# Calculated surface energy, electron affinity, mean nearest-neighbour distance and ionisation energy for films with (11-20) faces

Each row gives surface energy, electron affinity, mean nearest-neighbour distance and ionisation energy for one of 9 films with (11-20) faces. The numbers were calculated with PBE, using VASP 6.6.1.

| crystal | crystal structure | film | surface energy (J/m²) | electron affinity (eV) | mean nearest-neighbour distance (Å) | ionisation energy (eV) |
|---|---|---|---|---|---|---|
| Cs2O(11-20) | R-3m | 4.2 Å | 0.08 | 1.35 | 2.67 | 2.09 |
| ZnTe(11-20) | wurtzite | 4.4 Å | 0.17 | 2.95 | 2.59 | 5.62 |
| Al2BiAs(11-20) | R3m | 8.6 Å | 0.40 | 3.93 | 2.55 | 4.67 |
| Sr2SO(11-20) | R-3m | 7.9 Å | 0.60 | 1.97 | 2.50 | 4.20 |
| Cd4HgS5(11-20) | R3m | 4.2 Å | 0.24 | 4.03 | 2.48 | 5.90 |
| AlGa2In2P5(11-20) | R3m | 4.0 Å | 0.51 | 3.67 | 2.37 | 5.63 |
| AlGaPN(11-20) | P3m1 | 5.2 Å | 0.60 | 4.05 | 2.00 | 5.35 |
| AlGaAg2O4(11-20) | P-3m1 | 6.0 Å | 0.77 | 4.40 | 1.91 | 5.66 |
| BaCO3(11-20) | R3m | 8.1 Å | 0.44 | 1.24 | 1.59 | 5.01 |

Of all entries, AlGaAg2O4(11-20) has the largest electron affinity, 4.40 eV. BaCO3(11-20) has the smallest one, 1.24 eV. A larger electron affinity mostly goes with a higher ionisation energy here.

The tendency does not hold for Al2BiAs(11-20) compared with ZnTe(11-20). Al2BiAs(11-20) has the larger electron affinity, 3.93 eV against 2.95 eV. Its ionisation energy of 4.67 eV is still lower than the 5.62 eV of ZnTe(11-20). Another exception is Sr2SO(11-20) compared with BaCO3(11-20). The larger electron affinity belongs to Sr2SO(11-20), with 1.97 eV versus 1.24 eV for BaCO3(11-20). The ionisation energy of Sr2SO(11-20) is still lower, at 4.20 eV versus 5.01 eV for BaCO3(11-20). The 4 crystals that contain aluminium have a mean electron affinity of 4.01 eV. The others average 2.31 eV.